### Comparison of films with (110) faces by calculated electron affinity and minimum direct gap

The table reports electron affinity and minimum direct gap for 14 films with (110) faces. These values were not measured but calculated, with LDA in Quantum ESPRESSO. Prior to these calculations, the structures were relaxed with PBEsol.

```
crystal,crystal structure,film,electron affinity (eV),minimum direct gap (eV)
CsCl(110),rock salt,7.3 Å,1.730,3.85
InAs(110),–,"9 Å, As at the surface",4.338,0.74
InP(110),zinc blende,16.6 Å,4.487,0.84
MgZnO2(110),P4/mmm,10.6 Å,3.602,2.68
AlAgSe2(110),I-42d,10.4 Å,4.412,1.64
In2SbAs(110),–,"9 Å, Sb at the surface",4.112,0.50
In2AsP(110),–,"9 Å, P at the surface",4.484,0.79
Si(110),diamond,"11.5 Å, H-capped",3.933,0.86
CaV2O6(110),C2/m,13.7 Å,5.126,2.53
Ti3Sn3Se2S10(110),–,"8 Å, Se at the surface",5.762,0.51
GeO2(110),rutile,12.5 Å,6.853,1.37
TiO2(110),rutile,9.7 Å,6.360,1.39
Pb3TeSeS(110),I4mm,9.3 Å,4.042,0.64
ZnSe(110),zinc blende,15.9 Å,4.381,1.46
```

No clear relation between minimum direct gap and electron affinity is apparent in this table. A mean electron affinity of 5.485 eV is obtained for the 4 crystals that contain oxygen, and one of 4.168 eV for the rest.